## Calculated mean nearest-neighbour distance, density, birefringence and electronic permittivity for crystals that contain titanium

For 9 crystals that contain titanium the calculated mean nearest-neighbour distance, density, birefringence and electronic permittivity are given below. The calculations used PBEsol and were run in Quantum ESPRESSO.

```
crystal	mean nearest-neighbour distance (Å)	density (g/cm³)	birefringence, extraordinary less ordinary index	electronic relative permittivity
TiPtSi (half-Heusler)	2.527	9.1	0.00	17.912
Hf2TiSiO8 (I-4m2)	1.780	6.8	0.15	4.439
KLaTi2O6 (P4/mmm)	2.090	5.2	0.00	6.417
Sr2ZrTiO6 (P4mm)	2.072	5.2	-0.07	5.127
KLaTiO4 (P4/nmm)	2.110	4.9	-0.13	4.537
HfTiO4 (P321)	1.859	3.1	-0.01	2.766
HfTi2GeO8 (P3)	1.787	2.7	-0.02	2.725
K2TiCl6 (Fm-3m)	2.577	2.5	0.00	3.568
TiO2 (P3_221)	1.807	2.2	0.04	3.644
```

In most pairs of crystals, the one with the higher density also has the higher electronic permittivity. The tendency does not hold for HfTiO4 and TiO2. Although HfTiO4 has the higher density, 3.1 g/cm³ compared with 2.2 g/cm³, its electronic permittivity of 2.766 is lower than the 3.644 of TiO2. The highest electronic permittivity in the table belongs to TiPtSi (17.912), the lowest to HfTi2GeO8 (2.725).